### Calculated mean nearest-neighbour distance, formation energy and density of states near the Fermi level for crystals that contain zirconium

Calculated mean nearest-neighbour distance, formation energy and density of states near the Fermi level for 7 crystals that contain zirconium (PBE, CP2K). The mean atomic mass is not a calculated result but follows from the formula.

```json
[
  {"crystal": "ZrNbSi2N4", "structure": "Cmmm", "mean nearest-neighbour distance (Å)": 2.21, "mean atomic mass (u)": 37, "formation energy (eV/atom)": -0.40, "DOS within 0.2 eV of the Fermi level (states/eV per atom)": 0.381},
  {"crystal": "ZrNbO4", "structure": "P4/mmm", "mean nearest-neighbour distance (Å)": 2.18, "mean atomic mass (u)": 41, "formation energy (eV/atom)": -2.80, "DOS within 0.2 eV of the Fermi level (states/eV per atom)": 0.755},
  {"crystal": "ZrMoS5", "structure": "Pm", "mean nearest-neighbour distance (Å)": 2.38, "mean atomic mass (u)": 50, "formation energy (eV/atom)": -0.58, "DOS within 0.2 eV of the Fermi level (states/eV per atom)": 0.384},
  {"crystal": "ZrHfMoSi6", "structure": "P2", "mean nearest-neighbour distance (Å)": 2.59, "mean atomic mass (u)": 59, "formation energy (eV/atom)": -0.49, "DOS within 0.2 eV of the Fermi level (states/eV per atom)": 0.246},
  {"crystal": "Zr2Si", "structure": "I4/mcm", "mean nearest-neighbour distance (Å)": 2.77, "mean atomic mass (u)": 70, "formation energy (eV/atom)": -0.80, "DOS within 0.2 eV of the Fermi level (states/eV per atom)": 0.497},
  {"crystal": "ZrPd3Si3Ge", "structure": "Pm", "mean nearest-neighbour distance (Å)": 2.53, "mean atomic mass (u)": 71, "formation energy (eV/atom)": -0.41, "DOS within 0.2 eV of the Fermi level (states/eV per atom)": 0.397},
  {"crystal": "ZrWN2", "structure": "R-3m", "mean nearest-neighbour distance (Å)": 2.20, "mean atomic mass (u)": 76, "formation energy (eV/atom)": -0.88, "DOS within 0.2 eV of the Fermi level (states/eV per atom)": 0.473}
]
```

In crystals whose density of states near the Fermi level is higher, the formation energy is mostly lower. Compare ZrNbSi2N4 with ZrHfMoSi6: ZrNbSi2N4 has the higher density of states near the Fermi level (0.381 states/eV per atom against 0.246 states/eV per atom) but the higher formation energy (-0.40 eV/atom against -0.49 eV/atom). Taking only the 4 crystals that contain silicon gives a mean density of states near the Fermi level of 0.380 states/eV per atom. All other entries give 0.537 states/eV per atom.